Crystals that contain strontium: maximum zone-centre phonon frequency without LO shift, mean nearest-neighbour distance, minimum optical phonon frequency and band gap

We calculated maximum zone-centre phonon frequency without LO shift, mean nearest-neighbour distance, minimum optical phonon frequency and band gap for 12 crystals that contain strontium with LDA, using GPAW, and put the results in the table below.

| crystal | structure | max. phonon at Γ, no LO shift (cm⁻¹) | mean nearest-neighbour distance (Å) | min. optical phonon at Γ (cm⁻¹) | band gap (eV) |
|---|---|---|---|---|---|
| SrF2 | fluorite | 303 | 2.4503 | 238.62 | 6.95 |
| SrGe2 | CdI2 type | 229 | 2.7287 | 124.55 | 0.00 |
| SrClF | half-Heusler | 245 | 2.7480 | 121.48 | 5.80 |
| SrHfN2 | R-3m | 620 | 2.3160 | 104.59 | 0.15 |
| SrScGeH | P-6m2 | 866 | 2.4040 | 102.72 | 0.00 |
| SrCuP | P6_3/mmc | 287 | 2.5909 | 100.44 | 0.00 |
| SrCu5 | P6/mmm | 268 | 2.5354 | 84.57 | 0.00 |
| Sr2Hg | I4/mmm | 123 | 3.3237 | 77.67 | 0.00 |
| SrSi2 | P4_332 | 429 | 2.6400 | 62.15 | 0.00 |
| SrTiO3 | R3m | 558 | 2.0696 | 50.40 | 1.88 |
| SrAgAs | P6_3/mmc | 192 | 2.8010 | 46.28 | 0.00 |
| CsSrF3 | cubic perovskite | 391 | 2.5193 | −30.85 | 6.29 |

Crystals with a higher maximum zone-centre phonon frequency without LO shift mostly have a smaller mean nearest-neighbour distance. It doesn't hold for SrScGeH compared with SrTiO3. Its maximum zone-centre phonon frequency without LO shift is higher (866 cm⁻¹ against 558 cm⁻¹), yet its mean nearest-neighbour distance, at 2.4040 Å, is larger than that of SrTiO3, at 2.0696 Å. Likewise, for SrSi2 and SrF2 the maximum zone-centre phonon frequency without LO shift is higher for SrSi2 (429 cm⁻¹ vs. 303 cm⁻¹), while the mean nearest-neighbour distance of SrSi2 is larger, 2.6400 Å against 2.4503 Å. Of all the crystals listed, SrScGeH comes out with the highest maximum zone-centre phonon frequency without LO shift, 866 cm⁻¹, while Sr2Hg has the lowest, 123 cm⁻¹. So the negative numbers in the table aren't real negative frequencies. They mark imaginary ones, which means this form of the structure isn't stable.